Calculations with AM05 in SIESTA were carried out for 12 crystals of space group C222, and the resulting mean nearest-neighbour distances are tabulated below. The mean atomic mass is not a calculated result but follows from the formula.

| crystal | mean nearest-neighbour distance (Å) | mean atomic mass (u) |
|---|---|---|
| AuHgSn8 | 2.890 | 135 |
| InSn | 3.026 | 117 |
| AuHgGe8 | 2.640 | 98 |
| Zr2HfTiO8 | 2.008 | 45 |
| Ge2SnO6 | 1.785 | 40 |
| Al2Ga4P3N3 | 2.059 | 39 |
| Ti2SnO6 | 1.820 | 34 |
| MgZn2O3 | 1.980 | 34 |
| TiGe2O6 | 1.764 | 32 |
| Ti4GeSnO12 | 1.797 | 32 |
| Ti2GeO6 | 1.779 | 29 |
| Ge2CO6 | 1.557 | 28 |

Where the mean atomic mass is higher, the mean nearest-neighbour distance is usually larger too. An exception is Ge2SnO6: its mean atomic mass is higher than that of MgZn2O3 (40 u against 34 u), yet its mean nearest-neighbour distance is smaller (1.785 Å against 1.980 Å). Among the crystals listed, the mean nearest-neighbour distance is largest for InSn at 3.026 Å and smallest for Ge2CO6 at 1.557 Å.